Here are 8 crystals of the CsCl type with their lattice parameter a and density of states near the Fermi level. Every value was computed with r2SCAN, and the runs were done in the unnamed code.

```
crystal,a (Å),DOS within 0.2 eV of the Fermi level (states/eV per atom)
ThPb,3.93,1.7
CoCu,2.82,0.9
FeMo,3.02,0.7
TaMo,3.22,0.6
NbMo,3.22,0.6
WMo,3.16,0.5
FeCo,2.84,0.3
PbS,3.64,0.2
```

The lattice parameter a spans from 2.82 Å for CoCu up to 3.93 Å for ThPb. There is no clear link between the density of states near the Fermi level and the lattice parameter a in these results.